## Formation energy, lattice parameter c and mean nearest-neighbour distance for crystals of space group P4/nmm

Listed: formation energy, lattice parameter c and mean nearest-neighbour distance of 7 crystals of space group P4/nmm. All values were calculated with optPBE-vdW in VASP.

```
crystal  formation energy (eV/atom)  c (Å)  mean nearest-neighbour distance (Å)
La2PN                         −1.43   9.04                                2.542
La2AsN                        −1.48   9.17                                2.576
La2BiN                        −1.37   9.56                                2.642
TiCuMo                        −0.16   8.89                                2.653
TiCuW                         −0.13   8.91                                2.660
TiNbCu                        −0.09   9.03                                2.709
TiTaCu                        −0.08   9.09                                2.715
```

As a rule, the formation energy rises with the mean nearest-neighbour distance in this table. Against the tendency, the formation energy of La2AsN is lower than that of La2PN (−1.48 eV/atom against −1.43 eV/atom), although La2AsN has the larger mean nearest-neighbour distance (2.576 Å against 2.542 Å). The 3 crystals that contain lanthanum have a mean formation energy of −1.43 eV/atom, the others one of −0.12 eV/atom.